Comparing density, net spin moment per atom, mean nearest-neighbour distance and formation energy across crystals of four elements

All values in the table are calculated results: the density, net spin moment per atom, mean nearest-neighbour distance and formation energy of 7 crystals of four elements, obtained with rev-vdW-DF2 in VASP.

\begin{tabular}{lrrrrr}
\hline
crystal & structure & density (g/cm³) & net moment per atom (μB) & mean nearest-neighbour distance (Å) & formation energy (eV/atom) \\
\hline
V2W2Te5Se3 & P3m1 & 7.973 & 0.135 & 2.62 & -0.3313 \\
V2Mo2Se7S & P3m1 & 6.109 & 0.135 & 2.49 & -0.7391 \\
V2W2Te7Se & P3m1 & 8.096 & 0.142 & 2.69 & -0.2204 \\
V2WMoTe8 & P-6m2 & 7.695 & 0.142 & 2.72 & -0.2246 \\
TiMnIr2Br12 & C2 & 5.528 & 0.312 & 2.50 & -0.8894 \\
CrCoS2Br2 & Pmm2 & 4.455 & 0.497 & 2.35 & -0.7244 \\
Cr2AsIBr2 & Pmm2 & 5.145 & 1.000 & 2.53 & -0.4165 \\
\hline
\end{tabular}

Crystals with a higher formation energy mostly also have a larger mean nearest-neighbour distance. One case that goes against this is CrCoS2Br2 compared with TiMnIr2Br12. With a formation energy of −0.7244 eV/atom against −0.8894 eV/atom, CrCoS2Br2 has the higher formation energy, but its mean nearest-neighbour distance of 2.35 Å is smaller than the 2.50 Å of TiMnIr2Br12. On average, the formation energy is −0.2588 eV/atom for the 3 crystals that contain tellurium and −0.6924 eV/atom for the rest. Looking at the formation energy, the two ends are V2W2Te7Se (−0.2204 eV/atom) and TiMnIr2Br12 (−0.8894 eV/atom).